Density, formation energy and mean nearest-neighbour distance for a set of crystals that contain iron

Set out below are the density, formation energy and mean nearest-neighbour distance of 11 crystals that contain iron. Every value was calculated with SIESTA, using LDA.

```
crystal      structure  density (g/cm³)  formation energy (eV/atom)  mean nearest-neighbour distance (Å)
LiFeAsO4          Pnma            4.545                      -1.646                                1.821
Fe3Co2Ni2W        Cmm2           11.368                      -0.021                                2.419
YFe5            P6/mmm            7.848                      -0.070                                2.444
FePd         CsCl type           10.334                       0.157                                2.568
FeCoB2          Pmc2_1            7.577                      -0.516                                1.947
TiFe2O4         spinel            5.160                      -2.194                                1.896
FeSnN2            P3m1            6.740                      -0.082                                1.894
Zr2Mn3Fe3N2      P-4m2            8.360                      -0.606                                2.044
Cs2FeCl4        I4/mmm            3.975                      -1.768                                2.702
Hf2NbFeO8         Cmm2            7.667                      -3.160                                1.986
FePdB2          Pmc2_1            8.726                      -0.228                                1.961
```

Taken as a whole, the table shows the density increasing with the formation energy, albeit not in every case. Compare LiFeAsO4 with Hf2NbFeO8: the formation energy is higher for LiFeAsO4 (-1.646 eV/atom, against -3.160 eV/atom), whereas the density is lower (4.545 g/cm³, against 7.667 g/cm³). Those crystals that contain oxygen, 3 in number, average 5.791 g/cm³ in density, whereas the rest average 8.116 g/cm³.